We ran WC calculations in Quantum ESPRESSO for 11 films that contain silicon. The table gives the resulting work function and density of states near the Fermi level for each of them. We took structures that had already been relaxed with PBE.

```
crystal,crystal structure,film,work function (eV),DOS within 0.2 eV of the Fermi level (states/eV per atom)
Ta2Si(101),I4/mcm,9.8 Å,4.070,0.84
TiSi(010),Cmmm,6.3 Å,3.619,0.77
HfTiSi4(010),Amm2,7.2 Å,4.560,0.71
HfTiSi2(010),Pmc2_1,15.4 Å,3.963,0.62
W2MoSi6(010),Immm,7.9 Å,4.505,0.55
Zr2TiNiSi4(100),–,"8 Å, Ni at the surface",4.099,0.55
NiPdSiGe(010),–,"12 Å, Ge at the surface",4.793,0.54
Ni2Pd2PtSi2Ge(010),–,"12 Å, Pt at the surface",5.039,0.50
Ni3Si2Ge(001),–,"8 Å, Ge at the surface",4.592,0.40
WMoSi4(010),Cmmm,15.8 Å,4.488,0.33
WSi3C4(11-20),P3m1,7.8 Å,4.848,0.27
```

Ni2Pd2PtSi2Ge(010) stands out with the largest work function in the table (5.039 eV), and TiSi(010) has the smallest work function (3.619 eV). Crystals with a larger work function mostly have a lower density of states near the Fermi level, though the trend is not strict. Compare NiPdSiGe(010) with WMoSi4(010): the work function is larger for NiPdSiGe(010) (4.793 eV against 4.488 eV), while the density of states near the Fermi level is higher (0.54 states/eV per atom against 0.33 states/eV per atom). HfTiSi4(010) and Zr2TiNiSi4(100) break the pattern as well: HfTiSi4(010) has the larger work function (4.560 eV against 4.099 eV), yet its density of states near the Fermi level is higher than that of Zr2TiNiSi4(100) (0.71 states/eV per atom against 0.55 states/eV per atom). Close in work function (4.793 eV and 4.848 eV), NiPdSiGe(010) and WSi3C4(11-20) still end up well apart in density of states near the Fermi level (0.54 states/eV per atom and 0.27 states/eV per atom). Of all the crystals, 4 contain titanium. Their mean work function is 4.060 eV, against 4.619 eV for the remaining ones.